# Density of states near the Fermi level and degree of spin polarisation near the Fermi level across crystals that contain oxygen

I ran PBE calculations in SIESTA 5.4.2 on 7 crystals that contain oxygen, and the table below collects their density of states near the Fermi level and degree of spin polarisation near the Fermi level. The mean atomic mass needs no calculation. It is fixed by the formula.

| crystal | structure | mean atomic mass (u) | DOS within 0.2 eV of the Fermi level (states/eV per atom) | degree of spin polarisation (%) |
|---|---|---|---|---|
| Sr2NbRuO6 | I4/m | 47 | 0.4 | 72.43 |
| TiAlO3 | R-3 | 25 | 0.4 | 99.88 |
| SrCaIrO4 | I4mm | 55 | 0.5 | 16.43 |
| Ca2RuO4 | I4/mmm | 35 | 0.5 | 10.99 |
| TiVO4 | I-4m2 | 27 | 0.5 | 96.81 |
| Sr2IrS2O2 | I4/mmm | 66 | 0.6 | 34.12 |
| Ir2Pb2O5 | P4/mmm | 98 | 0.8 | 6.96 |

Crystals with a higher degree of spin polarisation near the Fermi level mostly have a lower mean atomic mass, though not in every case. Sr2IrS2O2 and Ca2RuO4 do not fit the tendency. With 34.12 % against 10.99 %, Sr2IrS2O2 has the higher degree of spin polarisation near the Fermi level, while its mean atomic mass of 66 u is higher than the 35 u of Ca2RuO4. The crystals that contain iridium, 3 in number, average 19.17 % in degree of spin polarisation near the Fermi level, while the rest average 70.03 %. Of all entries, TiAlO3 shows the highest degree of spin polarisation near the Fermi level, 99.88 %. At the other end is Ir2Pb2O5, with 6.96 %.